Calculated band gap and mean nearest-neighbour distance of crystals of space group P3m1 that contain oxygen

Calculations with PBE in VASP supply the band gap and mean nearest-neighbour distance of 11 crystals of space group P3m1 that contain oxygen, and these values make up the table below.

| crystal | band gap (eV) | mean nearest-neighbour distance (Å) |
|---|---|---|
| La5ScO9 | 3.26 | 2.356 |
| Li4S3O | 0.58 | 2.209 |
| Ba2Zr2TiPbO9 | 2.56 | 2.172 |
| MnNiO2 | 0.00 | 2.136 |
| MgCd3O4 | 0.19 | 2.135 |
| NaLiNbO2 | 0.00 | 2.121 |
| Ba2Ti3PbO9 | 2.56 | 2.042 |
| Zn3Cd2CuO6 | 0.00 | 2.030 |
| CsScWMoO8 | 3.78 | 1.940 |
| Li4SO3 | 0.00 | 1.921 |
| ZrSi3O8 | 4.52 | 1.648 |

In this table, the mean nearest-neighbour distance and the band gap show no clear relation to each other. Although the mean nearest-neighbour distance of CsScWMoO8, 1.940 Å, is close to that of Li4SO3, 1.921 Å, their band gaps differ clearly: 3.78 eV against 0.00 eV.

It is well known that PBE tends to give band gaps smaller than those measured.